For 7 point defects in crystals that contain sulfur we calculated the distance to the site's neighbours and change in volume per atom with HSE12, using the unnamed plane-wave code, and the results are collected in the following table.

| crystal | crystal structure | defect | mean distance to neighbours (Å) | change in volume (%) |
|---|---|---|---|---|
| Cu2AgPS4 | Pmn2_1 | Pb-doped, cell of 32 atoms | 2.754 | 5.2 |
| CuAsS | Pnma | Br-doped, cell of 24 atoms | 2.622 | 2.6 |
| TiS | NiAs type | 12.5% Se | 2.526 | 2.0 |
| PdS | P4_2/m | O-doped, cell of 32 atoms | 2.173 | -2.3 |
| ZnCu2GeS4 | Pmn2_1 | Si-doped, cell of 32 atoms | 2.141 | -0.7 |
| Al4SeC2S | I-4 | Sb-doped, cell of 64 atoms | 2.582 | 1.0 |
| Mg2Cd3Se4S | Imm2 | As-doped, cell of 30 atoms | 2.644 | 0.3 |

The largest change in volume per atom belongs to Pb-doped Cu2AgPS4 (5.2 %). The smallest change in volume per atom belongs to O-doped PdS (-2.3 %). The change in volume per atom and the distance to the site's neighbours mostly rise together here. Not every pair fits. TiS with 12.5% Se has a change in volume per atom of 2.0 % and As-doped Mg2Cd3Se4S one of 0.3 %, so the change in volume per atom of TiS with 12.5% Se is larger, but the distance to the site's neighbours of TiS with 12.5% Se is smaller: 2.526 Å, compared with 2.644 Å for As-doped Mg2Cd3Se4S. The mean change in volume per atom is 2.4 % for the 3 crystals that contain copper and 0.3 % for those that do not.